## Calculated densities of states near the Fermi level for crystals that contain rhodium

Below are densities of states near the Fermi level of 6 crystals that contain rhodium. We calculated them with VASP at the optB88-vdW level. The crystal structures were relaxed beforehand with PBE. Note on the mass column: these values come from the formulas, not from the calculations.

| crystal | DOS within 0.2 eV of the Fermi level (states/eV per atom) | mean atomic mass (u) |
|---|---|---|
| ZrRh3B2 (P6/mmm) | 0.40 | 70 |
| Li2Ga4PtRh (R-3m) | 0.32 | 74 |
| AlRh (CsCl type) | 0.30 | 65 |
| Rh2Ir (CdI2 type) | 1.25 | 133 |
| HfRh3 (Cu3Au type) | 0.89 | 122 |
| LaInRh (P-62m) | 0.79 | 119 |

On the whole, the density of states near the Fermi level is higher in crystals whose mean atomic mass is higher. Compare Li2Ga4PtRh (mean atomic mass 74 u, density of states near the Fermi level 0.32 states/eV per atom) with ZrRh3B2 (mean atomic mass 70 u, density of states near the Fermi level 0.40 states/eV per atom). Here the crystal with the higher mean atomic mass has the lower density of states near the Fermi level. The density of states near the Fermi level ranges from 0.30 states/eV per atom for AlRh to 1.25 states/eV per atom for Rh2Ir.